### Crystals that contain tin: elastic constant C33, minimum optical phonon frequency and Young's modulus

The following table covers 14 crystals that contain tin. The elastic constant C33, minimum optical phonon frequency and Young's modulus given there were calculated in MACE 0.3.16 with MACE-MPA-0+D3(BJ).

```json
[
  {"crystal": "Sn5SeS9 (P3m1)", "C33 (GPa)": 39, "min. optical phonon at Γ (cm⁻¹)": 15.91, "Young's modulus (GPa)": 61.2},
  {"crystal": "GeSn4Se10 (P-3m1)", "C33 (GPa)": 22, "min. optical phonon at Γ (cm⁻¹)": 11.28, "Young's modulus (GPa)": 38.2},
  {"crystal": "Sn4TeS7 (P3m1)", "C33 (GPa)": 33, "min. optical phonon at Γ (cm⁻¹)": 67.17, "Young's modulus (GPa)": 55.4},
  {"crystal": "GeSn2Se6 (P-31m)", "C33 (GPa)": 18, "min. optical phonon at Γ (cm⁻¹)": 41.16, "Young's modulus (GPa)": 37.7},
  {"crystal": "Sn5Se2S8 (P3m1)", "C33 (GPa)": 36, "min. optical phonon at Γ (cm⁻¹)": 15.57, "Young's modulus (GPa)": 57.6},
  {"crystal": "Li8SnO6 (P6_3cm)", "C33 (GPa)": 133, "min. optical phonon at Γ (cm⁻¹)": 94.91, "Young's modulus (GPa)": 114.1},
  {"crystal": "TiSnS4 (P3m1)", "C33 (GPa)": 52, "min. optical phonon at Γ (cm⁻¹)": 32.37, "Young's modulus (GPa)": 65.2},
  {"crystal": "Sn2SeS3 (P3m1)", "C33 (GPa)": 40, "min. optical phonon at Γ (cm⁻¹)": 27.95, "Young's modulus (GPa)": 55.6},
  {"crystal": "Cd2SiSnO6 (R3)", "C33 (GPa)": 197, "min. optical phonon at Γ (cm⁻¹)": 108.28, "Young's modulus (GPa)": 129.3},
  {"crystal": "ZnSnTe2 (R3m)", "C33 (GPa)": 45, "min. optical phonon at Γ (cm⁻¹)": 31.51, "Young's modulus (GPa)": 33.9},
  {"crystal": "Sn4SeS7 (R3m)", "C33 (GPa)": 106, "min. optical phonon at Γ (cm⁻¹)": 54.45, "Young's modulus (GPa)": 73.5},
  {"crystal": "Zn2SiSnO6 (R3)", "C33 (GPa)": 217, "min. optical phonon at Γ (cm⁻¹)": 117.62, "Young's modulus (GPa)": 104.5},
  {"crystal": "ZrSn3Se8 (P-3m1)", "C33 (GPa)": 26, "min. optical phonon at Γ (cm⁻¹)": 14.75, "Young's modulus (GPa)": 43.7},
  {"crystal": "Sn3Se2S4 (P3m1)", "C33 (GPa)": 35, "min. optical phonon at Γ (cm⁻¹)": 19.94, "Young's modulus (GPa)": 52.8}
]
```

There is a general tendency for the elastic constant C33 to be higher where the Young's modulus is higher. An exception can be seen in Sn4TeS7, whose Young's modulus (55.4 GPa) is higher than that of ZnSnTe2 (33.9 GPa), while its elastic constant C33 (33 GPa) is lower than that of ZnSnTe2 (45 GPa). Of the crystals in the table, 3 contain oxygen. Their mean Young's modulus is 116.0 GPa, while that of the others is 52.3 GPa. At 129.3 GPa, the Young's modulus of Cd2SiSnO6 is the highest in the table. That of ZnSnTe2, at 33.9 GPa, is the lowest.